We worked through 14 crystals that contain oxygen in SevenNet, computing the volume per atom, shear modulus and elastic constant C13 of each with SevenNet-0, and the results went into the table below.

```
crystal              volume per atom (Å³)  shear modulus (GPa)  C13 (GPa)
Zn2AlGa3O8 (R-3m)                    10.5                69.42        101
Li2Cu4BiAsO8 (P4mm)                  12.4                16.85         45
Ca2TaAlO6 (P4/mmm)                   11.9                98.33        104
AlIn3O6 (R3)                         12.0                64.16        104
La5YO9 (P3m1)                        16.2                23.86         79
Mg4Zn3NiO8 (P3m1)                    12.2                38.41         86
HfZn4SiO8 (I-4)                      13.0                28.44        100
LaYGa2O6 (P4/mmm)                    11.6                78.30        123
LaTiAl2O6 (P4/mmm)                   10.2                89.87        144
LaLuCO (R3m)                         16.6                36.00         82
TiSiO4 (P-42_1m)                      9.3               133.02        181
Li3AgO3 (P4_2/mnm)                   11.1                30.93         46
Sr2TiCrO6 (P4/mmm)                   12.0                65.32        113
CaHfO2F2 (R3m)                       12.5                56.93         85
```

For elastic constant C13, the range ran from 45 GPa for Li2Cu4BiAsO8 up to 181 GPa for TiSiO4. On the whole, shear modulus and elastic constant C13 moved together here. Where the shear modulus was higher, the elastic constant C13 was mostly higher. One exception was Ca2TaAlO6 against LaYGa2O6. Ca2TaAlO6 had the higher shear modulus (98.33 GPa against 78.30 GPa), yet its elastic constant C13 was lower, 104 GPa against 123 GPa. The 3 crystals that contain titanium had a mean elastic constant C13 of 146 GPa, compared with 87 GPa for the others.